### Minimum direct gaps computed for crystals of three elements

For 11 crystals of three elements, minimum direct gaps were calculated with TPSS using VASP and are tabulated below. All calculations used structures relaxed earlier with PBEsol. The formula alone gives the mean atomic mass. It is not a calculated result.

| crystal | structure | mean atomic mass (u) | minimum direct gap (eV) |
|---|---|---|---|
| Si3GeO8 | P3 | 23.7 | 5.042 |
| Ti3GeO8 | C2 | 28.7 | 3.700 |
| NaNbO3 | cubic perovskite | 32.8 | 2.361 |
| ZrTiO4 | Pmc2_1 | 33.8 | 3.214 |
| SrTiO3 | cubic perovskite | 36.7 | 2.335 |
| Zr3SnO8 | R-3 | 43.4 | 3.820 |
| NbSbO4 | P2_1/c | 46.4 | 2.103 |
| HfSiC2 | P3m1 | 57.6 | 1.131 |
| Cs3TlCl6 | Fm-3m | 81.6 | 3.039 |
| Cd3TeSe2 | P3m1 | 103.8 | 0.338 |
| YbPbS2 | R-3m | 111.1 | 1.667 |

Where the mean atomic mass is higher, the minimum direct gap is mostly smaller. Zr3SnO8 is an exception: its mean atomic mass is higher than that of NaNbO3 (43.4 u against 32.8 u), yet its minimum direct gap is larger (3.820 eV against 2.361 eV).

For the 7 crystals that contain oxygen, the minimum direct gap averages 3.225 eV. The remaining crystals average 1.544 eV. The minimum direct gap is largest for Si3GeO8 (5.042 eV) and smallest for Cd3TeSe2 (0.338 eV).